## Band gaps of crystals of three elements from calculation

This table holds calculated values, not measured ones: the band gaps of 17 crystals of three elements, obtained with TASK in GPAW. The crystal structures used here had already been relaxed with PBEsol. Unlike the other columns, the mean atomic mass follows from the formula alone.

<table>
<tr><th>crystal</th><th>structure</th><th>mean atomic mass (u)</th><th>band gap (eV)</th></tr>
<tr><td>ScGa2N3</td><td>I-4m2</td><td>38</td><td>3.062</td></tr>
<tr><td>ZnGa2O4</td><td>spinel</td><td>38</td><td>4.166</td></tr>
<tr><td>NaMgAs</td><td>P4/nmm</td><td>41</td><td>3.035</td></tr>
<tr><td>NaInO2</td><td>R-3m</td><td>42</td><td>3.834</td></tr>
<tr><td>CsMgF3</td><td>cubic perovskite</td><td>43</td><td>10.827</td></tr>
<tr><td>HfGeO4</td><td>Cmmm</td><td>53</td><td>2.974</td></tr>
<tr><td>Mg3SbAs</td><td>P2/m</td><td>54</td><td>1.804</td></tr>
<tr><td>Ga3As2P</td><td>Imm2</td><td>65</td><td>2.100</td></tr>
<tr><td>TiPb2O4</td><td>I4/mmm</td><td>75</td><td>1.984</td></tr>
<tr><td>ZnCdSe2</td><td>P-4m2</td><td>84</td><td>2.307</td></tr>
<tr><td>Ga2SbAs</td><td>P3m1</td><td>84</td><td>0.216</td></tr>
<tr><td>Mg4CdTe5</td><td>R3m</td><td>85</td><td>3.126</td></tr>
<tr><td>CdSnAs2</td><td>I-42d</td><td>95</td><td>0.397</td></tr>
<tr><td>ZrHfSe4</td><td>P-4m2</td><td>98</td><td>1.187</td></tr>
<tr><td>AlIn2Sb3</td><td>P3m1</td><td>104</td><td>1.115</td></tr>
<tr><td>InCuTe2</td><td>I-42d</td><td>108</td><td>0.830</td></tr>
<tr><td>ZnCd3Te4</td><td>P-43m</td><td>114</td><td>2.121</td></tr>
</table>

On the whole, the band gap is smaller where the mean atomic mass is higher, though not in every case. ZnCd3Te4 and Ga2SbAs go against this: with 114 u against 84 u, ZnCd3Te4 has the higher mean atomic mass, while its band gap (2.121 eV) is larger than that of Ga2SbAs (0.216 eV). A further exception is Mg4CdTe5. Its mean atomic mass is higher than that of Mg3SbAs (85 u against 54 u), yet its band gap is larger (3.126 eV against 1.804 eV).